For 16 films that contain manganese, the table gives the maximum atomic spin moment and density of states near the Fermi level that PBEsol calculations in VASP 6.6.1 yield. Before these calculations, the crystal structures were relaxed with PBE.

| crystal | crystal structure | film | max. spin moment of an atom (μB) | DOS within 0.2 eV of the Fermi level (states/eV per atom) |
|---|---|---|---|---|
| CsMn2P2(101) | I4/mmm | 11.1 Å | 2.984 | 0.59 |
| Mn2GaHg(101) | – | 9 Å, Hg at the surface | 3.389 | 0.78 |
| MnP(001) | Pnma | 8.8 Å | 2.334 | 0.66 |
| MnNi2Ge2(001) | Cmcm | 9.9 Å | 3.230 | 0.61 |
| MnNiAs(110) | half-Heusler | 10.0 Å | 3.813 | 0.39 |
| MnAl2Cu(110) | P4/mmm | 8.0 Å | 3.060 | 0.58 |
| MnNi2Ge(110) | Heusler | 8.2 Å | 3.857 | 0.67 |
| Mn3Sn(0001) | P6_3/mmc | 8.6 Å | 2.904 | 1.12 |
| TiNb3Mn2(0001) | – | 11 Å, Ti at the surface | 0.000 | 1.22 |
| Mn2As(001) | P4/nmm | 19.0 Å | 3.376 | 0.92 |
| Mn2Al5(100) | P4/mbm | 8.8 Å | 2.836 | 0.57 |
| MnGa(101) | – | 9 Å, Ga at the surface | 3.073 | 0.69 |
| Mn2SiGe(001) | P2_1 | 13.8 Å | 2.844 | 0.76 |
| MnGaGe(001) | P4/nmm | 17.6 Å | 2.285 | 0.54 |
| MnFeCo2(010) | Immm | 8.1 Å | 3.442 | 1.01 |
| MnAl2Ni(110) | P4/mmm | 7.9 Å | 2.995 | 0.54 |

The data give no clear link between the maximum atomic spin moment and the density of states near the Fermi level. The maximum atomic spin moment ranges from 0.000 μB for TiNb3Mn2(0001) to 3.857 μB for MnNi2Ge(110).